For 6 crystals that contain oxygen, we report the effective electron mass and minimum direct gap as obtained from calculations with RPBE, run in GPAW. The crystal structures used here had already been relaxed with LDA before these calculations were run. No calculation is needed for the mean atomic mass, which is obtained from the composition given by the formula.

| crystal | electron mass (mₑ) | mean atomic mass (u) | minimum direct gap (eV) |
|---|---|---|---|
| MoO3 (Pna2_1) | 0.44 | 36 | 1.425 |
| Si2CO6 (C2) | 0.55 | 18 | 6.865 |
| SnSiO4 (P-6m2) | 0.57 | 35 | 3.096 |
| MgZn2O3 (Imm2) | 0.25 | 34 | 1.659 |
| MgZn2CdO4 (Pmm2) | 0.19 | 41 | 0.924 |
| AlIn3O6 (R3) | 0.23 | 47 | 2.197 |

Among the crystals listed, the largest minimum direct gap belongs to Si2CO6 (6.865 eV) and the smallest minimum direct gap to MgZn2CdO4 (0.924 eV). Looking at the effective electron mass and the minimum direct gap side by side, the two tend to increase together: a larger effective electron mass mostly comes with a larger minimum direct gap. An example that runs the other way is MoO3, whose effective electron mass of 0.44 mₑ is larger than the 0.23 mₑ of AlIn3O6, while its minimum direct gap, 1.425 eV, is smaller than the 2.197 eV found for AlIn3O6.